## Outward shift of the neighbours, maximum gap near the Fermi level, defect formation energy and maximum shift of a host atom of point defects in crystals that contain tellurium

For 9 point defects in crystals that contain tellurium we calculated outward shift of the neighbours, maximum gap near the Fermi level, defect formation energy and maximum shift of a host atom with PBE, using CP2K 2026.2, and collected the results in the table.

```
crystal      crystal structure                                                       defect  mean outward shift of neighbours (Å)  max. gap near the Fermi level (eV)  defect formation energy (eV)  max. shift of a host atom (Å)
Cd5TeSe4                   R3m                   Se vacancy (site 1 of 4), cell of 29 atoms                                −0.278                                0.42                           2.7                            0.7
GaInTeSe                     –                          In vacancy, sheet, cell of 35 atoms                                −0.822                                0.35                           2.4                            1.5
ZnCd3Te2Se2               P3m1  Cd-on-Se antisite (next to 1 Cd and 3 Zn), cell of 32 atoms                                 0.183                                0.23                           2.8                            0.3
SnSb2Te2S2                   –     S-on-Te antisite (next to 3 Sb), sheet, cell of 28 atoms                                −0.036                                0.38                          −0.1                            0.1
SbAsTe2S                     –     Sb-on-Te antisite (3-fold site), sheet, cell of 35 atoms                                −0.220                                1.00                           0.4                            0.4
ZnCdHgTe3                 Imm2                                 Cd vacancy, cell of 29 atoms                                −0.242                                0.32                           2.4                            0.3
Pb4TeSe3                  R-3m                          Se-on-Te antisite, cell of 32 atoms                                −0.090                                0.39                          −0.3                            0.1
Sn4PbTe5                I4/mmm                   Sn vacancy (site 2 of 2), cell of 29 atoms                                −0.018                                0.35                           1.5                            0.2
BiSbTe2Se                    –  Se vacancy (next to 2 Bi and 4 Sb), sheet, cell of 19 atoms                                −0.095                                0.40                           1.8                            0.2
```

There is a tendency for the outward shift of the neighbours to be smaller in crystals whose maximum shift of a host atom is larger. The Cd-on-Se antisite in ZnCd3Te2Se2 and the Se-on-Te antisite in Pb4TeSe3 go against this. The maximum shift of a host atom is 0.3 Å for the Cd-on-Se antisite in ZnCd3Te2Se2 and 0.1 Å for the Se-on-Te antisite in Pb4TeSe3, while the outward shift of the neighbours is 0.183 Å for the Cd-on-Se antisite in ZnCd3Te2Se2 and −0.090 Å for the Se-on-Te antisite in Pb4TeSe3, so the Cd-on-Se antisite in ZnCd3Te2Se2 has the larger outward shift of the neighbours despite its larger maximum shift of a host atom.

The defects are neutral, and their energies refer to atoms exchanged with the pure elements.